**Maximum atomic spin moment and change in volume per atom for a set of point defects in crystals that contain magnesium**

The maximum atomic spin moment and change in volume per atom in this table were calculated for 13 point defects in crystals that contain magnesium with PBEsol. The calculations were run in VASP 6.6.1.

| crystal | crystal structure | defect | max. spin moment of an atom (μB) | change in volume (%) |
|---|---|---|---|---|
| Mg2TiO4 | spinel | 12.5% Cl | 0.50 | 8.65 |
| MgCdCl4 | I-4 | Au-doped, cell of 30 atoms | 0.41 | 4.51 |
| Mg2Ti3O8 | P6_3mc | Ag-doped, cell of 26 atoms | 0.35 | 3.06 |
| Mg2SiO4 | spinel | 25% Ga | 0.13 | 2.95 |
| Mg2ZnO3 | P-6m2 | Au-doped, cell of 48 atoms | 0.42 | 1.50 |
| Mg3GaInO6 | R3m | N-doped, cell of 33 atoms | 0.49 | 0.90 |
| MgZnO2 | Pm | N-doped, cell of 24 atoms | 0.34 | 0.63 |
| MgCO3 | R-3c | H-doped, cell of 30 atoms | 0.33 | 0.53 |
| MgTiO3 | C2/m | N-doped, cell of 30 atoms | 0.49 | 0.45 |
| MgZn3O4 | Pmc2_1 | 6.25% N | 0.41 | 0.41 |
| Mg4Zn3O7 | R3m | 4.76% N | 0.32 | 0.26 |
| MgGeN2 | P3m1 | 11.1% Ga, +1.6% biaxial strain in the (0001) plane | 0.24 | 0.25 |
| Mg2SiSnO6 | R3 | Cu-doped, cell of 40 atoms | 0.62 | 0.00 |

Of all entries, Mg2SiO4 with 25% Ga has the smallest maximum atomic spin moment at 0.13 μB, and Cu-doped Mg2SiSnO6 the largest at 0.62 μB. The change in volume per atom does not follow the maximum atomic spin moment in any clear way here.